For 9 crystals of two elements, the longitudinal speed of sound, mean nearest-neighbour distance and Debye temperature were computed with UPET using PET-OMat-S. The values are collected in the table below.

| crystal | longitudinal speed of sound (km/s) | mean nearest-neighbour distance (Å) | elastic Debye temperature (K) |
|---|---|---|---|
| EuB6 (Pm-3m) | 7.246 | 1.87 | 633.8 |
| NiGe (NiAs type) | 4.774 | 2.44 | 267.5 |
| Co7Pt (Fm-3m) | 5.244 | 2.54 | 430.7 |
| V8Pt (I4/mmm) | 5.698 | 2.56 | 368.4 |
| Ru2W (P-3m1) | 5.046 | 2.62 | 296.3 |
| MnZn6 (Cmmm) | 4.303 | 2.63 | 322.5 |
| RhRu3 (Imm2) | 6.376 | 2.65 | 497.0 |
| CaGe2 (P6_3mc) | 4.757 | 2.72 | 328.5 |
| Na9Ga4 (Cmcm) | 3.162 | 2.97 | 179.0 |

Broadly speaking, Debye temperature and longitudinal speed of sound move together: the crystals whose Debye temperature is higher mostly show a higher longitudinal speed of sound. A comparison of MnZn6 with NiGe runs the other way. With 322.5 K against 267.5 K, the Debye temperature of MnZn6 is higher, while its longitudinal speed of sound, 4.303 km/s against 4.774 km/s, is lower. The Debye temperature ranges from 179.0 K for Na9Ga4 to 633.8 K for EuB6.